## Computed density of states near the Fermi level and distance to the site's neighbours of point defects in crystals that contain tellurium

Each row is one of 10 point defects in crystals that contain tellurium, and the columns give the density of states near the Fermi level and distance to the site's neighbours. The numbers are calculated, using rVV10 as implemented in the unnamed code.

```
crystal      crystal structure                      defect  DOS within 0.4 eV of the Fermi level (states/eV per atom)  mean distance to neighbours (Å)
Pt5Te2Se8                P-3m1  Br-doped, cell of 45 atoms                                                       0.34                             2.79
In3Te4                    R-3m  Bi-doped, cell of 28 atoms                                                       0.35                             3.17
HfTe2                CdI2 type  Nb-doped, cell of 27 atoms                                                       0.37                             2.88
MnGe2Te4                  R-3m  Sn-doped, cell of 28 atoms                                                       0.40                             2.99
ZrSnTe4                  P-3m1  Al-doped, cell of 24 atoms                                                       0.45                             2.84
In2Te3                    R-3m  Re-doped, cell of 35 atoms                                                       0.46                             2.74
PtMoTe4                  P-6m2  Nb-doped, cell of 24 atoms                                                       0.46                             2.83
SiTe2                CdI2 type                      25% Au                                                       0.54                             2.84
Ti4Te3Se3S2               P3m1                    6.25% Sb                                                       0.64                             2.80
Hf3Te2                  I4/mmm                    16.7% Ti                                                       0.72                             3.08
```

If you scan the density of states near the Fermi level column, the top value belongs to Hf3Te2 with 16.7% Ti with 0.72 states/eV per atom and the bottom value to Br-doped Pt5Te2Se8 with 0.34 states/eV per atom. Sorting by distance to the site's neighbours tells you little about the density of states near the Fermi level. The two don't follow each other in any obvious way in this set. Take Br-doped Pt5Te2Se8 and Ti4Te3Se3S2 with 6.25% Sb, with distance to the site's neighbours values of 2.79 Å and 2.80 Å. Those are nearly the same, but the density of states near the Fermi level comes out as 0.34 states/eV per atom for Br-doped Pt5Te2Se8 and 0.64 states/eV per atom for Ti4Te3Se3S2 with 6.25% Sb.